This entry collects 12 films that contain gold. For each one, the surface energy, density of states near the Fermi level and work function were calculated with PBEsol, and the runs were done in Quantum ESPRESSO.

```
crystal          crystal structure    film  surface energy (J/m²)  DOS within 0.2 eV of the Fermi level (states/eV per atom)  work function (eV)
ZrHfAu4(100)                  C2/m  13.1 Å                    1.8                                                        0.8                 5.2
Au4Pd(001)                    C2/m  12.0 Å                    1.3                                                        0.4                 5.2
CuAu3(111)              Cu3Au type   9.2 Å                    1.1                                                        0.2                 5.1
CuAu5Sn6(100)                 C2/m  19.8 Å                    0.8                                                        0.4                 4.7
In2Ni3Au(100)                 I4mm   7.8 Å                    1.3                                                        0.7                 4.5
Ti3Au(111)              Cu3Au type   9.3 Å                    2.0                                                        1.6                 4.3
CuAuTe(010)                   Cmcm  17.7 Å                    0.3                                                        0.3                 4.3
Ti2AuPt(110)                P4/mmm   4.0 Å                    2.0                                                        1.7                 4.2
In3AuSn(010)                    Cm   7.0 Å                    0.6                                                        0.4                 4.1
Zr5HfAgAu2(100)               Fmm2   4.6 Å                    1.8                                                        1.5                 3.9
Zr4AuP(101)                 P4/mcc   6.2 Å                    1.8                                                        1.2                 3.6
BaMnAu2(110)                P4/mmm   7.3 Å                    0.5                                                        0.7                 2.6
```

The density of states near the Fermi level mostly follows the surface energy. Crystals whose surface energy is higher generally show a higher density of states near the Fermi level. There are exceptions, CuAu3(111) among them. Its surface energy (1.1 J/m²) is higher than that of BaMnAu2(110) (0.5 J/m²), while its density of states near the Fermi level (0.2 states/eV per atom) is lower than that of BaMnAu2(110) (0.7 states/eV per atom). If you separate out the 3 crystals that contain copper, their mean surface energy comes to 0.7 J/m². The remaining crystals have a mean of 1.5 J/m².